14 crystals that contain niobium were calculated with PBEsol in the unnamed code. The table gives their longitudinal speed of sound, electron mean free path at 300 K and formation energy.

\begin{tabular}{lrrrr}
\hline
crystal & structure & longitudinal speed of sound (km/s) & electron mean free path at 300 K (nm) & formation energy (eV/atom) \\
\hline
TiNbCN & I4\_1md & 9.2 & 5 & -1.22 \\
Nb2MoCN2 & P-6m2 & 8.4 & 7 & -0.77 \\
Zr2NbCN2 & P3m1 & 8.2 & 4 & -1.45 \\
TaNb3N4 & P-6m2 & 7.9 & 14 & -1.30 \\
TaNb4C2N3 & P-6m2 & 7.8 & 6 & -0.91 \\
Nb2WCN2 & P-6m2 & 7.6 & 8 & -0.75 \\
TaNbC2 & R-3m & 7.5 & 4 & -0.66 \\
NbVCS & R3m & 7.4 & 5 & -0.82 \\
ZrTaNbSi6 & P2 & 7.4 & 17 & -0.64 \\
HfNbC2 & I4\_1/amd & 7.3 & 6 & -0.83 \\
TiNbSi2Ge2 & F222 & 7.0 & 17 & -0.56 \\
NbMoSi & Fmmm & 6.9 & 3 & -0.48 \\
TaNbW2 & Heusler & 4.8 & 16 & -0.07 \\
TaNbAg2 & P4/mmm & 4.3 & 5 & 0.28 \\
\hline
\end{tabular}

The formation energy and the longitudinal speed of sound tend to move in opposite directions across the table. The trend breaks for Nb2MoCN2 and TaNb4C2N3. Although the formation energy of Nb2MoCN2 is higher, at -0.77 eV/atom against -0.91 eV/atom, its longitudinal speed of sound of 8.4 km/s is higher than the 7.8 km/s of TaNb4C2N3. The same holds for Nb2WCN2 and HfNbC2. With -0.75 eV/atom, Nb2WCN2 has a higher formation energy than HfNbC2 at -0.83 eV/atom, but its longitudinal speed of sound of 7.6 km/s is higher than the value of 7.3 km/s found for HfNbC2.